## Results for maximum gap near the Fermi level and maximum atomic spin moment of point defects in crystals that contain selenium

The following table gives the calculated maximum gap near the Fermi level and maximum atomic spin moment of 6 point defects in crystals that contain selenium. The calculations were carried out with PBEsol in CP2K 2026.2.

<table>
<tr><th>crystal</th><th>crystal structure</th><th>defect</th><th>max. gap near the Fermi level (eV)</th><th>max. spin moment of an atom (μB)</th></tr>
<tr><td>VCu3Se4</td><td>P-43m</td><td>V-on-Cu antisite, cell of 32 atoms</td><td>0.22</td><td>1.5</td></tr>
<tr><td>K2CdSe2O6</td><td>R-3m</td><td>12.5% Sr</td><td>2.31</td><td>0.7</td></tr>
<tr><td>Zn4SeS3</td><td>Pm</td><td>6.25% In</td><td>1.18</td><td>0.4</td></tr>
<tr><td>RbLiSe</td><td>P4/nmm</td><td>Li vacancy, cell of 23 atoms</td><td>2.27</td><td>0.2</td></tr>
<tr><td>Ga2HgSe4</td><td>I-4</td><td>Ga vacancy (site 2 of 2), cell of 34 atoms</td><td>0.66</td><td>0.2</td></tr>
<tr><td>Zr3Se2S4</td><td>–</td><td>Se vacancy, sheet, cell of 26 atoms</td><td>1.05</td><td>0.0</td></tr>
</table>

The maximum gap near the Fermi level ranges from 0.22 eV for the V-on-Cu antisite in VCu3Se4 to 2.31 eV for K2CdSe2O6 with 12.5% Sr. For these crystals, knowledge of the maximum gap near the Fermi level gives no clear indication of the maximum atomic spin moment.